Table of mean nearest-neighbour distance and density of states near the Fermi level for crystals that contain hafnium

For 13 crystals that contain hafnium, I computed the mean nearest-neighbour distance and density of states near the Fermi level with the unnamed code at the PBE level, and the results are collected in the following table.

| crystal | structure | mean nearest-neighbour distance (Å) | DOS within 0.2 eV of the Fermi level (states/eV per atom) |
|---|---|---|---|
| Hf2V2SiGe | P4mm | 2.62 | 0.440 |
| Hf3CoPd2Ge3 | Amm2 | 2.57 | 0.591 |
| Hf3B2 | P6_3/mmc | 2.33 | 0.649 |
| SrHfH6 | R-3m | 2.01 | 0.063 |
| HfNbC2 | P-6m2 | 2.30 | 0.695 |
| HfGaAs2F | P-6m2 | 2.44 | 0.124 |
| HfPdO3 | R-3 | 2.08 | 1.082 |
| HfTiSi4 | Amm2 | 2.54 | 0.237 |
| Hf2PbC | P6_3/mmc | 2.51 | 0.382 |
| HfTaN2 | P4/nmm | 2.21 | 0.360 |
| HfZn2Ge | P4/mmm | 2.80 | 0.389 |
| Hf2InC | P6_3/mmc | 2.50 | 0.247 |
| Hf2TiMoSi4 | Pmm2 | 2.65 | 0.647 |

The density of states near the Fermi level ranges from 0.063 states/eV per atom for SrHfH6 to 1.082 states/eV per atom for HfPdO3. I find no clear connection between the mean nearest-neighbour distance and the density of states near the Fermi level of these crystals.